**Results for crystals of space group I4/mmm, volume per atom and formation energy**

For 16 crystals of space group I4/mmm I computed the volume per atom and formation energy with PBE in GPAW, and the results are collected in the table below.

\begin{tabular}{lrr}
\hline
crystal & volume per atom (Å³) & formation energy (eV/atom) \\
\hline
In2TeS2 & 24.18 & -0.051 \\
Al2Cu & 14.76 & -0.097 \\
Zr2Ag & 21.39 & -0.122 \\
CoNi2Ge6 & 15.60 & -0.171 \\
Ga4Ni & 17.51 & -0.171 \\
Zr2Zn & 20.42 & -0.177 \\
TaMn4Al8 & 13.92 & -0.241 \\
KFe2As2 & 19.94 & -0.285 \\
Ni2IrSi6 & 14.16 & -0.412 \\
ZrV2Si2 & 15.42 & -0.625 \\
LaRu2As2 & 19.26 & -0.747 \\
Zr2HfC3 & 12.87 & -0.957 \\
CsAuBr3 & 37.17 & -0.996 \\
YPt2Si2 & 17.40 & -1.014 \\
Sc2InN3 & 11.98 & -1.124 \\
Ba2HfTe4 & 39.00 & -1.277 \\
\hline
\end{tabular}

The formation energy spans from −1.277 eV/atom for Ba2HfTe4 up to −0.051 eV/atom for In2TeS2. In this table the volume per atom and the formation energy show no clear relation to each other. Ga4Ni and YPt2Si2 have nearly the same volume per atom (17.51 Å³ and 17.40 Å³), yet their formation energy differs clearly, at −0.171 eV/atom and −1.014 eV/atom.